## Point defects in crystals that contain tungsten: density of states near the Fermi level, distance to the site's neighbours and substitution energy

Listed here are 9 point defects in crystals that contain tungsten, each with its density of states near the Fermi level, distance to the site's neighbours and substitution energy as calculated in VASP at the rev-vdW-DF2 level.

\begin{tabular}{lrrrrr}
\hline
crystal & crystal structure & defect & DOS within 0.4 eV of the Fermi level (states/eV per atom) & mean distance to neighbours (Å) & substitution energy (eV) \\
\hline
TaWSe3S & P3m1 & Bi-doped, cell of 24 atoms & 0.4 & 2.9928 & 2.77 \\
TaWS4 & P-6m2 & Bi-doped, cell of 24 atoms & 0.3 & 2.6729 & 5.29 \\
TaW3S8 & Pmm2 & Bi-doped, cell of 24 atoms & 0.4 & 2.6505 & 5.61 \\
TaWSe2S2 & P3m1 & Cl-doped, cell of 24 atoms & 0.4 & 2.5067 & 0.83 \\
ReW2MoSe8 & Pmm2 & Cl-doped, cell of 24 atoms & 0.4 & 2.5008 & 0.74 \\
TaWSe4 & P-6m2 & P-doped, cell of 24 atoms & 0.4 & 2.4418 & 1.29 \\
NbWTe2S2 & P-6m2 & Re-doped, cell of 24 atoms & 0.6 & 2.4316 & 1.59 \\
NbW3Se6S2 & P3m1 & P-doped, cell of 36 atoms & 0.3 & 2.4228 & 1.20 \\
NbReW2S8 & Pmm2 & Mo-doped, cell of 24 atoms & 0.4 & 2.4202 & -0.23 \\
\hline
\end{tabular}

Bi-doped TaWSe3S shows the largest distance to the site's neighbours in this set, 2.9928 Å, and Mo-doped NbReW2S8 the smallest, 2.4202 Å. Sorting the table by distance to the site's neighbours shows the substitution energy mostly rising with it, so crystals with a larger distance to the site's neighbours usually have a higher substitution energy.

Cl-doped TaWSe2S2 and Re-doped NbWTe2S2 break the pattern: Cl-doped TaWSe2S2 has the larger distance to the site's neighbours of the two (2.5067 Å versus 2.4316 Å), and still its substitution energy (0.83 eV) is lower than that of Re-doped NbWTe2S2 (1.59 eV). Likewise, Bi-doped TaWSe3S has a larger distance to the site's neighbours than Bi-doped TaW3S8, with 2.9928 Å against 2.6505 Å, and still its substitution energy of 2.77 eV is lower than the 5.61 eV found for Bi-doped TaW3S8. For the 5 crystals that contain tantalum, the distance to the site's neighbours averages 2.6529 Å, whereas the other crystals come to 2.4438 Å on average.

The defects are neutral, and their energies refer to atoms exchanged with the pure elements.